This table covers 11 crystals that contain phosphorus. Their densities of states near the Fermi level come from r2SCAN calculations run in VASP. All calculations use structures previously relaxed with PBEsol. Of the quantities shown, the mean atomic mass is the one set by the formula alone.

| crystal | structure | DOS within 0.2 eV of the Fermi level (states/eV per atom) | mean atomic mass (u) |
|---|---|---|---|
| Ag3Hg3P2 | Pmmm | 0.33 | 123.42 |
| Ga2InBi2P | I-4m2 | 0.08 | 117.20 |
| Ru3W3P2 | Pm | 0.65 | 114.58 |
| Ta3Ru3P2 | Pm | 0.38 | 113.50 |
| TaP | WC type | 0.13 | 105.96 |
| Ta2VWP4 | P3m1 | 0.31 | 90.07 |
| In2AuP3 | P3m1 | 0.47 | 86.59 |
| LaFePS | P4/nmm | 0.50 | 64.45 |
| CaNiAgP2 | I-4m2 | 0.25 | 53.72 |
| Ti2P4Se | P-6m2 | 0.54 | 42.66 |
| Mg2MoP2F | P-6m2 | 0.26 | 37.58 |

The highest density of states near the Fermi level in the table belongs to Ru3W3P2, at 0.65 states/eV per atom, and the lowest to Ga2InBi2P, at 0.08 states/eV per atom. The mean atomic mass does not follow the density of states near the Fermi level in any clear way here.